Minimum optical phonon frequency, mean nearest-neighbour distance and formation energy of crystals of space group Pm

We calculated the minimum optical phonon frequency, mean nearest-neighbour distance and formation energy of 9 crystals of space group Pm with MACE-MPA-0, using MACE, and collected the results in the table.

| crystal | min. optical phonon at Γ (cm⁻¹) | mean nearest-neighbour distance (Å) | formation energy (eV/atom) |
|---|---|---|---|
| Co2NiPdGe4 | 91.2 | 2.38 | -0.29 |
| CoPd3Si4 | 83.8 | 2.37 | -0.54 |
| Zn3CdTe2Se2 | 38.9 | 2.57 | -0.57 |
| ZnBeCd2Se4 | 26.3 | 2.42 | -0.62 |
| NbPt4MoSi6 | 46.9 | 2.45 | -0.63 |
| Pd2PtIrSi4 | 65.3 | 2.44 | -0.64 |
| Hf3Nb2Cr3N8 | 70.3 | 2.13 | -1.06 |
| YScGaN3 | 79.2 | 2.15 | -1.15 |
| LuYSc2O6 | 86.6 | 2.10 | -3.68 |

Compare the minimum optical phonon frequency and mean nearest-neighbour distance columns: a higher minimum optical phonon frequency tends to go with a smaller mean nearest-neighbour distance. Hf3Nb2Cr3N8 and Co2NiPdGe4 break the rule: Co2NiPdGe4 has a higher minimum optical phonon frequency (91.2 cm⁻¹ against 70.3 cm⁻¹) and still a larger mean nearest-neighbour distance (2.38 Å against 2.13 Å). Among these crystals, LuYSc2O6 has the smallest mean nearest-neighbour distance (2.10 Å) and Zn3CdTe2Se2 the largest (2.57 Å).